### Computed change in volume per atom and distance to the site's neighbours for point defects in crystals that contain sulfur

We consider 9 point defects in crystals that contain sulfur. Their change in volume per atom and distance to the site's neighbours were calculated at the LDA level with GPAW and are listed in the table.

| crystal | crystal structure | defect | change in volume (%) | mean distance to neighbours (Å) |
|---|---|---|---|---|
| Sn2SeS3 | Cm | 16.7% As | -3.2 | 2.69 |
| Ge5Te3S2 | Cm | 20% Al | -2.7 | 2.84 |
| MgHgS2 | R3m | Li-doped, cell of 28 atoms | -1.2 | 2.38 |
| CdS | rock salt | Mn-doped, cell of 32 atoms | -1.0 | 2.55 |
| Ga4Se3S | P3m1 | 25% Si | -0.7 | 2.38 |
| Mo4Se3S5 | P3m1 | 20% As | -0.5 | 2.58 |
| Mg3HgSe2S2 | P3m1 | 25% As | 0.0 | 2.59 |
| NbWS4 | P-6m2 | 25% Cl | 0.3 | 2.47 |
| NaLi3S2 | Fd-3m | Sr-doped, cell of 24 atoms | 5.8 | 3.06 |

No systematic connection between the change in volume per atom and the distance to the site's neighbours is apparent in these results.